Crystals of three elements and their density, maximum zone-centre phonon frequency without LO shift and minimum optical phonon frequency

This table covers density, maximum zone-centre phonon frequency without LO shift and minimum optical phonon frequency for 8 crystals of three elements. The numbers come from calculations. They were run in MACE with MACE-MPA-0+D3(BJ). One column is not computed: the mean atomic mass. It is taken from the formula.

| crystal | structure | mean atomic mass (u) | density (g/cm³) | max. phonon at Γ, no LO shift (cm⁻¹) | min. optical phonon at Γ (cm⁻¹) |
|---|---|---|---|---|---|
| Sr3ZnO4 | Pm-3m | 49.0 | 5.21 | 353.8 | -220.3 |
| Sb2Se2O | P4/nmm | 83.5 | 6.34 | 345.3 | -91.6 |
| TiSiO4 | P6_3mc | 23.3 | 1.87 | 1075.8 | -81.7 |
| BSbN2 | R3 | 40.1 | 4.36 | 1071.2 | -47.3 |
| Sb2TeSe2 | R-3m | 105.8 | 6.30 | 199.3 | 61.2 |
| KNbS3 | R3m | 45.6 | 3.27 | 373.2 | 77.7 |
| Ge2CO6 | C2 | 28.1 | 4.09 | 970.3 | 118.6 |
| YScN2 | P-4m2 | 40.5 | 4.17 | 573.8 | 185.1 |

The top value of the maximum zone-centre phonon frequency without LO shift belongs to TiSiO4: 1075.8 cm⁻¹. The bottom value belongs to Sb2TeSe2: 199.3 cm⁻¹. Compare the maximum zone-centre phonon frequency without LO shift with the mean atomic mass. Crystals with a higher maximum zone-centre phonon frequency without LO shift mostly have a lower mean atomic mass. This is a tendency, not a rule. An exception is BSbN2 compared with Ge2CO6. Its maximum zone-centre phonon frequency without LO shift is higher: 1071.2 cm⁻¹ versus 970.3 cm⁻¹. Its mean atomic mass is higher: 40.1 u versus 28.1 u. The table lists frequencies as negative numbers in some rows. By convention, a negative value marks an imaginary frequency. So the structure is not stable in this form.